## The Young's modulus, maximum zone-centre phonon frequency without LO shift, elastic constant C44 and volume per atom of crystals of space group R-3m that contain iridium

For each of 15 crystals of space group R-3m that contain iridium, the table gives the Young's modulus, maximum zone-centre phonon frequency without LO shift, elastic constant C44 and volume per atom, computed with PET-OMat-S using the UPET 0.3.1 code.

```
crystal     Young's modulus (GPa)  max. phonon at Γ, no LO shift (cm⁻¹)  C44 (GPa)  volume per atom (Å³)
Ir3Ru4                        501                                 231.1        180                 14.10
Co2NiIr                       291                                 263.0         95                 12.11
Al4NiIrRu2                    290                                 354.6        110                 13.18
Be2AlGaIr4                    288                                 375.4        122                 12.59
CuIr                          246                                 241.0         65                 13.44
Ni2Cu2Ir                      230                                 265.8         76                 12.18
Ta4Fe2IrOs                    149                                 170.9         47                 15.62
IrRuSi4                       129                                 347.2         42                 15.54
Sc4Ga2PtIr                    105                                 242.8         34                 18.20
NiIr3Si8                       98                                 371.3         40                 15.08
AuIrS2                         96                                 434.3         19                 19.64
NiIrSi4                        93                                 388.8         37                 14.52
AuIrSe2                        77                                 267.1         14                 22.98
AuIrTe2                        67                                 216.4         12                 27.86
Y4MgScIr2                      63                                 257.4         23                 22.69
```

No crystal in the table has a Young's modulus above that of Ir3Ru4, which comes to 501 GPa, and none falls below that of Y4MgScIr2, at 63 GPa. The Young's modulus and the elastic constant C44 move together for most of these crystals, a higher Young's modulus generally coming with a higher elastic constant C44. One pair that breaks the pattern is Co2NiIr and Be2AlGaIr4. Although Co2NiIr has a higher Young's modulus (291 GPa, compared with 288 GPa for Be2AlGaIr4), its elastic constant C44 is lower (95 GPa, compared with 122 GPa). Among the 3 crystals that contain ruthenium, the mean Young's modulus comes to 307 GPa, whereas the other crystals average 150 GPa. Moving one element down its group, the Young's modulus falls at every step: AuIrS2 96 GPa, AuIrSe2 77 GPa, AuIrTe2 67 GPa.